Listed below are 7 point defects in crystals that contain nickel. For each, the maximum atomic spin moment and substitution energy were obtained by calculation with r2SCAN in the unnamed plane-wave code.

```
crystal      crystal structure                             defect  max. spin moment of an atom (μB)  substitution energy (eV)
FeNiPt2                 P4/mmm         Mn-doped, cell of 32 atoms                               4.0                    -0.815
Rb4Ni3Pd3S8                 C2         Cr-doped, cell of 36 atoms                               3.2                    -0.511
FeNi                    P4/mmm         Mn-doped, cell of 32 atoms                               3.5                    -0.050
Ni3Pt               Cu3Au type         Cu-doped, cell of 32 atoms                               0.9                     0.077
NiBr2                        –  Te-doped, sheet, cell of 36 atoms                               1.5                     2.161
FeNi3               Cu3Au type         Na-doped, cell of 32 atoms                               3.2                     2.902
CaNi3O4                  Pm-3n          P-doped, cell of 32 atoms                               0.3                     4.574
```

The substitution energy ranges from -0.815 eV for Mn-doped FeNiPt2 to 4.574 eV for P-doped CaNi3O4. A higher substitution energy goes, as a rule, with a smaller maximum atomic spin moment. Of Na-doped FeNi3 and Cu-doped Ni3Pt, it is Na-doped FeNi3 that has the higher substitution energy (2.902 eV, against 0.077 eV for Cu-doped Ni3Pt). Its maximum atomic spin moment, however, is larger: 3.2 μB against 0.9 μB.

Only neutral defects are treated, and the pure elements serve as the source and sink of the exchanged atoms.